Computed volume per atom, density and band gap for a set of crystals that contain silicon

For 10 crystals that contain silicon, the volume per atom, density and band gap were calculated with PBE in VASP, and the table gathers the results.

```
crystal  structure  volume per atom (Å³)  density (g/cm³)  band gap (eV)
Si2F3         C2/m                  13.3              2.8            0.0
Si3F4       P6/mmm                  13.4              2.8            0.0
Ta2Si2O       P4mm                  14.4             10.0            0.0
Ta2SiO3       R-3m                  15.9              7.6            0.0
SiO2         Fd-3m                  17.3              1.9            5.4
SiGeO4      P6_3mc                  19.2              2.4            4.0
ZrSi2     fluorite                  20.8              3.9            0.0
Si7P         P-3m1                  21.3              2.2            0.6
Si2Ge3        Imma                  22.4              4.1            0.3
Si5As3       P-3m1                  24.5              3.1            1.0
```

- Among the 4 crystals that contain oxygen, the mean band gap is 2.4 eV, compared with 0.3 eV among the others.
- Sorting the table by density reveals a broad trend: crystals with a higher density mostly have a smaller band gap.
- The rule does not hold for every pair. Si2Ge3 has a higher density than Si2F3 (4.1 g/cm³ against 2.8 g/cm³), yet a larger band gap (0.3 eV against 0.0 eV).